# Results for crystals of space group Pmm2: mean nearest-neighbour distance and density

This table holds calculated mean nearest-neighbour distance and density for 7 crystals of space group Pmm2. The calculations used rev-vdW-DF2 and were run in VASP. Mean atomic masses are taken from the formulas and are not calculated results.

```
crystal    mean nearest-neighbour distance (Å)  mean atomic mass (u)  density (g/cm³)
Al3B5P8                                  1.943                 23.92            2.166
AlGaPN                                   2.075                 35.42            3.840
Ni2SI2O                                  2.348                 69.87            5.508
SiGe2Pb                                  2.551                 95.14            5.806
Ba2NbSbO6                                2.209                 58.53            6.404
TiPbSeO2                                 2.162                 73.21            6.754
Ba2TaBiO6                                2.137                 76.06            7.154
```

The mean atomic mass and the density tend to move together in this set: crystals with a higher mean atomic mass usually have a higher density. The tendency does not hold for SiGe2Pb and TiPbSeO2. With 95.14 u against 73.21 u, SiGe2Pb has the higher mean atomic mass, but its density, 5.806 g/cm³, is lower than that of TiPbSeO2, 6.754 g/cm³. The volume per atom of SiGe2Pb is 27.2 Å³, while that of TiPbSeO2 is 18.0 Å³. This difference is why SiGe2Pb is less dense despite its heavier atoms.